For 6 crystals that contain iron, the net spin moment per atom, degree of spin polarisation near the Fermi level and density of states near the Fermi level were calculated with PBE+U using VASP 6.6.1. The results are collected in the following table. The geometries were not relaxed in these calculations but taken from an earlier relaxation with PBE. The mean atomic mass is derived from the formula alone and does not come from the calculations.

```
crystal              net moment per atom (μB)  mean atomic mass (u)  degree of spin polarisation (%)  DOS within 0.2 eV of the Fermi level (states/eV per atom)
La2AlFeSe6 (P4/mmm)                       0.4                  83.4                             13.1                                                      0.257
La2AlFeS6 (P4/mmm)                        0.5                  55.3                             34.9                                                      0.136
Cr2FeAuO4 (C2/m)                          1.2                  52.6                             51.5                                                      0.365
La2VFeO6 (P4/mmm)                         0.7                  48.1                             50.6                                                      0.168
SrCaFe2O4 (I4/mmm)                        1.0                  37.9                             54.0                                                      0.051
Mn3Fe2O5 (R-3m)                           2.3                  35.6                             98.6                                                      0.368
```

The highest degree of spin polarisation near the Fermi level in the table belongs to Mn3Fe2O5, at 98.6 %. The lowest belongs to La2AlFeSe6, at 13.1 %. In most cases, a crystal with a higher degree of spin polarisation near the Fermi level has a lower mean atomic mass. Comparing Cr2FeAuO4 with La2VFeO6 gives a counterexample. The degree of spin polarisation near the Fermi level is higher for Cr2FeAuO4 (51.5 % against 50.6 %), while the mean atomic mass is higher (52.6 u against 48.1 u). For the 3 entries that contain lanthanum, the degree of spin polarisation near the Fermi level averages 32.9 %. The remaining entries average 68.0 %.